Band gap, formation energy and static permittivity across a set of crystals of space group R-3m

Calculated values of band gap, formation energy and static permittivity for 14 crystals of space group R-3m are collected in the table. The calculations used PBE in VASP.

```
crystal   band gap (eV)  formation energy (eV/atom)  static relative permittivity
KYF4               7.11                      −3.713                             9
CaCdF4             4.23                      −3.055                             9
NaYO2              4.27                      −2.823                            15
K2ZrB2O6           3.53                      −2.645                            10
LiAgF2             1.86                      −1.971                             8
Cs2BrCl            4.43                      −1.936                             6
CaMgS2             2.76                      −1.766                            14
SrMgS2             2.64                      −1.718                            15
BaMgS2             1.96                      −1.611                            18
YAlN2              0.72                      −1.244                            37
Sr2IN              1.78                      −1.144                            16
MgSiN2             4.17                      −0.905                            16
KBiS2              1.44                      −0.799                            43
GaAlN2             2.14                      −0.586                            34
```

In most cases, the formation energy is higher where the static permittivity is higher. NaYO2 runs against this: its static permittivity is higher than that of Cs2BrCl (15 against 6), yet its formation energy, −2.823 eV/atom, is lower than the −1.936 eV/atom of Cs2BrCl. Measured band gaps are usually larger than those calculated with PBE.